So what's in the table: 7 crystals of space group R3m, with minimum optical phonon frequency and volume per atom for each, worked out using r2SCAN in the unnamed code.

```
crystal      min. optical phonon at Γ (cm⁻¹)  volume per atom (Å³)
Ga4SbAs2P                              44.72                 23.56
Ge11Sn3                                32.05                 25.42
AlGa2In2As5                            36.17                 25.02
GaIn3P4                                46.89                 24.38
AlGaCO                                152.84                 12.00
Cd2SbCl                                13.46                 33.28
Ga3AlN4                               107.78                 11.14
```

AlGaCO has the highest minimum optical phonon frequency here, 152.84 cm⁻¹. At the other end is Cd2SbCl, with 13.46 cm⁻¹. Minimum optical phonon frequency and volume per atom mostly pull in opposite directions in this table. It doesn't hold for GaIn3P4 compared with Ga4SbAs2P. Its minimum optical phonon frequency is higher (46.89 cm⁻¹ against 44.72 cm⁻¹), yet its volume per atom, at 24.38 Å³, is larger than that of Ga4SbAs2P, at 23.56 Å³. If you split off the 3 crystals that contain aluminium, their average minimum optical phonon frequency is 98.93 cm⁻¹, compared with 34.28 cm⁻¹ for the others.

The calculations say nothing about whether each of these crystals can be made, and some of them exist only on paper.